**Table of Debye temperature and maximum zone-centre phonon frequency without LO shift for crystals of two elements**

This table collects calculated Debye temperature and maximum zone-centre phonon frequency without LO shift for 15 crystals of two elements. The method throughout is PET-OMAD-S, and the program is UPET 0.3.1.

| crystal | elastic Debye temperature (K) | max. phonon at Γ, no LO shift (cm⁻¹) |
|---|---|---|
| PdSn2 (fluorite) | 155.45 | 136.74 |
| RbBr (CsCl type) | 156.91 | 73.38 |
| BaCl2 (fluorite) | 164.60 | 158.42 |
| CaCl2 (Pbcn) | 234.58 | 249.20 |
| Ta4W5 (P-3m1) | 269.44 | 194.24 |
| Sn3N4 (P6_3) | 321.46 | 753.95 |
| ZrPt3 (Cu3Au type) | 323.67 | 169.84 |
| GaP (P4_2/mnm) | 356.66 | 382.72 |
| Mg2Ge (P4/nmm) | 363.99 | 305.27 |
| HfRh3 (Cu3Au type) | 381.19 | 208.60 |
| SiGe (Pmma) | 403.96 | 476.77 |
| Si13Ge (R3) | 534.73 | 501.24 |
| ScAl2 (cubic Laves) | 557.15 | 466.88 |
| WC (WC type) | 610.50 | 637.31 |
| AlN (P4_2/mnm) | 812.68 | 793.56 |

As a rule, crystals with a higher Debye temperature also have a higher maximum zone-centre phonon frequency without LO shift, though the tendency is not strict. HfRh3 and Sn3N4 show an exception. The Debye temperature is higher for HfRh3 (381.19 K, against 321.46 K for Sn3N4), yet the maximum zone-centre phonon frequency without LO shift of HfRh3 is lower: 208.60 cm⁻¹ against 753.95 cm⁻¹. The highest maximum zone-centre phonon frequency without LO shift in the table belongs to AlN (793.56 cm⁻¹). The lowest maximum zone-centre phonon frequency without LO shift belongs to RbBr (73.38 cm⁻¹). Although the Debye temperature of Sn3N4 (321.46 K) is close to that of ZrPt3 (323.67 K), their maximum zone-centre phonon frequencies without LO shift are well apart, at 753.95 cm⁻¹ and 169.84 cm⁻¹.